The table below lists the density and band gap of 12 crystals that contain iodine, calculated with rev-vdW-DF2 in VASP. Note the mean atomic mass column: it comes straight from the formula rather than from the calculations.

```
crystal            density (g/cm³)  mean atomic mass (u)  band gap (eV)
I3ClF12 (Cm)                  3.99                  40.3            1.2
GaI (C2/m)                    4.80                  98.3            0.9
InI3 (P2_1/c)                 4.80                 123.9            1.8
InTlGeI3Cl3 (R3m)             5.01                  97.7            0.0
GeI2 (R-3m)                   5.03                 108.8            1.9
GeI2 (CdI2 type)              5.07                 108.8            1.9
SbI3 (R-3)                    5.09                 125.6            2.0
SeI (Aea2)                    5.18                 102.9            0.7
Rb2PtI6 (Fm-3m)               5.35                 125.3            0.2
PbI4 (P-43m)                  5.51                 143.0            0.0
PbI2 (CdI2 type)              6.02                 153.7            2.1
W4As4I3Br (Pm)                9.17                 124.6            0.0
```

W4As4I3Br has the highest density in the table, at 9.17 g/cm³, whereas the lowest density belongs to I3ClF12, at 3.99 g/cm³. The mean atomic mass and the density broadly move together. A crystal with a higher mean atomic mass will usually have a higher density, though not always.

InI3 and SeI go against this tendency. The mean atomic mass is higher for InI3 (123.9 u) than for SeI (102.9 u), whereas the density of InI3, 4.80 g/cm³, is lower than that of SeI, 5.18 g/cm³. The volume per atom of InI3 is 42.86 Å³, compared with 33.01 Å³ for SeI. Density is the mean atomic mass over the volume per atom, so the extra room taken by the atoms of InI3 outweighs their greater mass and makes it the less dense crystal. Although the mean atomic mass of Rb2PtI6 (125.3 u) is almost equal to that of W4As4I3Br (124.6 u), their densities differ clearly, at 5.35 g/cm³ and 9.17 g/cm³.